### Calculated band gaps for crystals of space group P6_3/mmc

Calculated band gaps for 10 crystals of space group P6_3/mmc (LDA, PySCF). Geometries: taken from a prior relaxation with PBEsol. Unlike the other columns, the mean atomic mass follows from the formula alone.

\begin{tabular}{lrr}
\hline
crystal & mean atomic mass (u) & band gap (eV) \\
\hline
EuPdSb & 127 & 0.00 \\
AlW3C2 & 100 & 0.00 \\
BaZrTe3 & 122 & 0.00 \\
La2Ge & 117 & 0.00 \\
BaLiBi & 118 & 0.38 \\
BaLiSb & 89 & 0.42 \\
BaLiAs & 73 & 0.70 \\
Cs3CuO & 96 & 1.49 \\
CsBr & 106 & 4.05 \\
C & 12 & 4.72 \\
\hline
\end{tabular}

In the series BaLiAs 0.70 eV, BaLiSb 0.42 eV, BaLiBi 0.38 eV, where a single element is exchanged down its group, each step reduces the band gap. The mean atomic mass broadly runs against the band gap: a larger band gap usually comes with a lower mean atomic mass. CsBr goes against this: its band gap is larger than that of BaLiSb (4.05 eV against 0.42 eV), yet its mean atomic mass of 106 u is higher than the 89 u of BaLiSb.